This table holds calculated mean nearest-neighbour distance, Poisson's ratio and Debye temperature for 9 crystals of space group P4/mmm that contain oxygen. The method is SevenNet-l3i5, the program SevenNet.

| crystal | mean nearest-neighbour distance (Å) | Poisson's ratio | elastic Debye temperature (K) |
|---|---|---|---|
| Ca3MnO4 | 2.3179 | 0.254 | 587 |
| Sr2HfPbO6 | 2.2557 | 0.267 | 425 |
| Ca3ZnO4 | 2.2494 | 0.243 | 580 |
| CaHf2PbO6 | 2.2338 | 0.286 | 436 |
| Sr2HfNbO6 | 2.2233 | 0.308 | 464 |
| Sr2ZrNbO6 | 2.2214 | 0.304 | 497 |
| ZnCdCu2O4 | 2.1944 | 0.364 | 393 |
| Sr2TiNbO6 | 2.1534 | 0.287 | 554 |
| KRu2BiO6 | 2.1309 | 0.381 | 368 |

- Poisson's ratio and mean nearest-neighbour distance tend to move in opposite directions, a higher Poisson's ratio mostly paired with a smaller mean nearest-neighbour distance.
- Against this tendency, Sr2HfNbO6 has a higher Poisson's ratio than Sr2TiNbO6 (0.308 against 0.287) and yet a larger mean nearest-neighbour distance (2.2233 Å against 2.1534 Å).
- Averaged over the 3 crystals that contain calcium, the Poisson's ratio is 0.261, against 0.319 for the others.